For this report I calculated the maximum shift of a host atom and gap between filled and empty levels of 14 point defects in crystals that contain barium with PBE, using the unnamed code, and the results are collected in the table.

```
crystal	crystal structure	defect	max. shift of a host atom (Å)	gap between filled and empty levels (eV)
Ba2TiPbO6	P4mm	Ti interstitial, cell of 31 atoms	2.89	1.3
Ba3P4	Fdd2	Ba interstitial, cell of 29 atoms	1.97	0.4
K2BaSi4	Ima2	Ba vacancy (16-fold site), cell of 27 atoms	0.99	0.8
BaTiO3	R3m	O interstitial, cell of 36 atoms	0.81	2.3
Ba2CaMoO6	I4/m	Mo interstitial, cell of 31 atoms	0.80	0.0
Ba2NaCu2AgO4	P-1	Ag-on-Ba antisite, cell of 30 atoms	0.66	0.0
Ba2ScSbO6	P4/mmm	O interstitial, cell of 41 atoms	0.58	0.9
Ba2TaAlO6	P4/mmm	Ta vacancy, cell of 39 atoms	0.49	0.0
KBa4Sb3O	I4/mcm	O interstitial, cell of 37 atoms	0.29	1.1
BaHfS3	cubic perovskite	Hf-on-Ba antisite, cell of 40 atoms	0.22	0.0
Ba2Sr2RuMoO8	Amm2	Ba vacancy (site 1 of 2), cell of 27 atoms	0.18	0.0
BaO	NiAs type	O vacancy, cell of 35 atoms	0.09	0.4
Ba2BiSbCl2O4	Amm2	Cl vacancy (21-fold site), cell of 29 atoms	0.05	0.3
Ba2ZrSnO6	Fm-3m	Sn-on-Zr antisite, cell of 40 atoms	0.02	2.6
```

A similar maximum shift of a host atom does not mean a similar gap between filled and empty levels here. The O interstitial in BaTiO3 and the Mo interstitial in Ba2CaMoO6 have maximum shifts of a host atom of 0.81 Å and 0.80 Å, but gaps between filled and empty levels of 2.3 eV and 0.0 eV. Comparing the maximum shift of a host atom with the gap between filled and empty levels, I did not see a consistent pattern in these crystals.